Summary of surface energy and mean nearest-neighbour distance across films with (001) faces

The table lists surface energy and mean nearest-neighbour distance for 8 films with (001) faces, calculated with PBEsol in the unnamed plane-wave code.

| crystal | crystal structure | film | surface energy (J/m²) | mean nearest-neighbour distance (Å) |
|---|---|---|---|---|
| SrSnO3(001) | Pnma | 5.7 Å | 1.086 | 2.0824 |
| MgF2(001) | rutile | 13.8 Å | 1.031 | 1.9482 |
| Fe3Co2(001) | I4/mmm | 14.1 Å | 2.989 | 2.4032 |
| PaCl4(001) | I4_1/amd | 7.5 Å | 0.116 | 2.6279 |
| YC2(001) | I4/mmm | 15.4 Å | 1.201 | 1.6617 |
| Hf2Ta3(001) | C2/m | 14.5 Å | 2.268 | 2.7767 |
| ThN(001) | rock salt | 12.8 Å | 1.336 | 2.4926 |
| ScAs(001) | rock salt | 16.2 Å | 0.792 | 2.6778 |

Fe3Co2(001) has the highest surface energy (2.989 J/m²), PaCl4(001) the lowest (0.116 J/m²). Knowing the mean nearest-neighbour distance of a crystal here says little about its surface energy.